I ran PBE calculations in VASP for 14 crystals of space group I4_1/amd and collected their maximum atomic spin moment and formation energy in the table below. The mean atomic mass in the table is not a calculated result. It follows from the formula.

```
crystal     max. spin moment of an atom (μB)  formation energy (eV/atom)  mean atomic mass (u)
NiIr2Sn2                                0.00                        0.08                136.11
CaFe2Te4                                1.94                       -0.20                 94.60
Ga2Cd2Co                                0.00                        0.05                 84.64
BaCd3Fe8                                2.60                        0.34                 76.78
MnCuPdGe                                3.09                       -0.13                 74.38
TiCoCuSb                                1.23                       -0.12                 73.03
ZrCoCuAs                                1.22                       -0.48                 72.16
LuV2Zn9                                 1.68                        0.00                 72.11
LaZn3Ni8                                0.00                       -0.21                 67.05
Li2NiSn2                                0.00                       -0.34                 62.00
SrMn9Ge2                                2.77                        0.15                 60.61
NaNdO2                                  2.81                       -2.63                 49.81
ScCr8CoSi2                              0.72                       -0.03                 48.00
MgCr2O4                                 2.74                       -2.25                 27.47
```

Set side by side, the maximum atomic spin moments and mean atomic masses of these crystals show no clear pattern. Among the entries, 3 crystals contain nickel. Their mean maximum atomic spin moment is 0.00 μB, while the others average 1.89 μB.